### Results for zinc vacancies: defect formation energy and outward shift of the neighbours

Below are 15 zinc vacancies with their defect formation energy and outward shift of the neighbours. The values come from calculations with PET-OMat-S, run in UPET 0.3.1.

```
crystal    crystal structure                                                                                defect  defect formation energy (eV)  mean outward shift of neighbours (Å)
Zn3TeSeS                P3m1                                           Zn vacancy (next to 4 Te), cell of 35 atoms                         1.387                                -0.244
ZnSiAs2           I2_12_12_1                   Zn vacancy, −1% biaxial strain in the (100) plane, cell of 31 atoms                         1.660                                -0.298
BaZn2P2               I4/mmm                                                          Zn vacancy, cell of 24 atoms                         1.706                                 0.084
ZnTe             zinc blende                                                          Zn vacancy, cell of 31 atoms                         2.160                                -0.160
ZnGeP2                 P-4m2                                                          Zn vacancy, cell of 31 atoms                         2.566                                -0.237
ZnBeSe2                 P3m1                                                          Zn vacancy, cell of 35 atoms                         2.708                                -0.146
Zn4CdSeS4                R3m                                            Zn vacancy (site 1 of 4), cell of 29 atoms                         3.135                                -0.043
Zn3Se2S               P6_3mc                                   Zn vacancy (next to 3 S and 1 Se), cell of 35 atoms                         3.342                                 0.025
ZnCd2Se2S               Imm2                                                          Zn vacancy, cell of 29 atoms                         3.429                                 0.001
Zn2SeS                   R3m                                   Zn vacancy (next to 3 S and 1 Se), cell of 27 atoms                         3.615                                -0.021
ZnS                   P6_3mc  Zn vacancy (site 2 of 2), +1.6% biaxial strain in the (0001) plane, cell of 31 atoms                         3.884                                 0.009
Mg3Zn5S8                  Pm                                            Zn vacancy (site 5 of 5), cell of 31 atoms                         4.032                                 0.068
MgZnO2                  R-3m                Zn vacancy, −1.5% biaxial strain in the (0001) plane, cell of 27 atoms                         4.507                                 0.112
ZnO              zinc blende                                                          Zn vacancy, cell of 31 atoms                         5.295                                 0.221
MgZn2O3               Cmc2_1                                            Zn vacancy (site 2 of 2), cell of 23 atoms                         5.513                                 0.179
```

Where the outward shift of the neighbours is larger, the defect formation energy is mostly higher as well. An exception is the Zn vacancy in BaZn2P2. It has a larger outward shift of the neighbours than the Zn vacancy in Zn2SeS (0.084 Å and -0.021 Å), yet a lower defect formation energy (1.706 eV and 3.615 eV). The 3 crystals that contain oxygen have a mean defect formation energy of 5.105 eV. The rest average 2.802 eV. The Zn vacancy in MgZn2O3 has the highest defect formation energy in the table, 5.513 eV. The Zn vacancy in Zn3TeSeS has the lowest defect formation energy, 1.387 eV. Each defect is neutral. Its energy assumes atoms are exchanged with the pure elements.